## Computed density of states near the Fermi level and Fermi velocity of crystals of three elements

We calculated the density of states near the Fermi level and Fermi velocity of 12 crystals of three elements with r2SCAN, using GPAW, and the results are collected in the table. The structures used here were not relaxed with the same method. They had been relaxed earlier with LDA. Unlike the other columns, the mean atomic mass needs no calculation beyond the chemical formula.

| crystal | DOS within 0.2 eV of the Fermi level (states/eV per atom) | mean atomic mass (u) | mean Fermi velocity (×10⁵ m/s) |
|---|---|---|---|
| Si2GeC (R3m) | 0.21 | 35 | 8.604 |
| TiAlNi2 (Heusler) | 0.79 | 48 | 3.102 |
| TiNiCu (I4mm) | 0.40 | 57 | 3.999 |
| CuBSe2 (P3m1) | 0.21 | 58 | 3.368 |
| Co2NiCu (Cm) | 0.81 | 60 | 3.063 |
| NiMoSi (half-Heusler) | 0.48 | 61 | 1.965 |
| GaCuSe2 (P4/mmm) | 0.37 | 73 | 7.713 |
| TaNbC2 (P4/mmm) | 0.31 | 74 | 9.284 |
| NiCuRh2 (Cm) | 1.33 | 82 | 2.195 |
| TaVF (Cm) | 0.44 | 84 | 4.298 |
| TaNiSi (half-Heusler) | 0.67 | 89 | 4.117 |
| InIrBi (half-Heusler) | 0.45 | 172 | 7.194 |

The highest Fermi velocity in the table belongs to TaNbC2, at 9.284 ×10⁵ m/s, and the lowest to NiMoSi, at 1.965 ×10⁵ m/s. As a rule, though not a strict one, the crystals with a higher density of states near the Fermi level are those with a lower Fermi velocity. The tendency does not always hold. For InIrBi the density of states near the Fermi level is 0.45 states/eV per atom, for CuBSe2 it is 0.21 states/eV per atom. The Fermi velocity of InIrBi is 7.194 ×10⁵ m/s, which is higher than the 3.368 ×10⁵ m/s of CuBSe2.